# Formation energy, density and mean nearest-neighbour distance in a set of crystals that contain germanium

What follows is a table of formation energy, density and mean nearest-neighbour distance for 7 crystals that contain germanium, computed with PBEsol in SIESTA 5.4.2.

\begin{tabular}{lrrr}
\hline
crystal & formation energy (eV/atom) & density (g/cm³) & mean nearest-neighbour distance (Å) \\
\hline
Ag2GePbS4 (C2/m) & -0.266 & 6.6 & 2.65 \\
BaAlGeF (P4/nmm) & -1.834 & 4.9 & 2.62 \\
Ge4SnS5 (Cm) & -0.389 & 4.6 & 2.61 \\
Ge2Sn2Se3S5 (Cm) & -0.339 & 4.7 & 2.51 \\
BeGeAs2 (R3m) & -0.074 & 4.9 & 2.30 \\
Si6Ge2PbC5 (R3m) & 0.399 & 4.8 & 2.04 \\
GeSn2N4 (P2\_1/m) & 0.040 & 5.6 & 1.94 \\
\hline
\end{tabular}

Ag2GePbS4 has the largest mean nearest-neighbour distance here (2.65 Å), and GeSn2N4 the smallest (1.94 Å). There is a tendency for formation energy and mean nearest-neighbour distance to move in opposite directions: where the formation energy is higher, the mean nearest-neighbour distance is usually smaller. Ag2GePbS4 goes against this: its formation energy is higher than that of Ge4SnS5 (-0.266 eV/atom against -0.389 eV/atom), yet its mean nearest-neighbour distance is larger, 2.65 Å against 2.61 Å.